# Table of bulk modulus and maximum zone-centre phonon frequency without LO shift: crystals that contain tin

We calculated the bulk modulus and maximum zone-centre phonon frequency without LO shift of 12 crystals that contain tin with PBE, using the unnamed plane-wave code. The results are collected in the table.

| crystal | bulk modulus (GPa) | max. phonon at Γ, no LO shift (cm⁻¹) |
|---|---|---|
| Y2GeSnO7 (Cm) | 100.73 | 842.2 |
| Sn4SeS7 (R3m) | 36.88 | 300.1 |
| Zr3Sn3N8 (Imm2) | 175.93 | 743.9 |
| Li3Ag3Sn2 (Pmm2) | 51.82 | 338.8 |
| Ni2AuSn (Heusler) | 147.44 | 184.2 |
| SiGe4Sn (P3m1) | 57.05 | 365.4 |
| ScAuSn (half-Heusler) | 89.59 | 194.5 |
| SnSiO4 (P-3m1) | 97.70 | 1095.5 |
| Cu2AgSn (P4/mmm) | 96.61 | 164.7 |
| GeSn5N8 (Pm) | 83.08 | 778.8 |
| SiSn (Pmma) | 54.25 | 385.3 |
| SnPb3Se2S2 (Pmmm) | 49.74 | 187.8 |

Knowing the maximum zone-centre phonon frequency without LO shift of a crystal in this table tells little about its bulk modulus. The bulk modulus ranges from 36.88 GPa for Sn4SeS7 to 175.93 GPa for Zr3Sn3N8.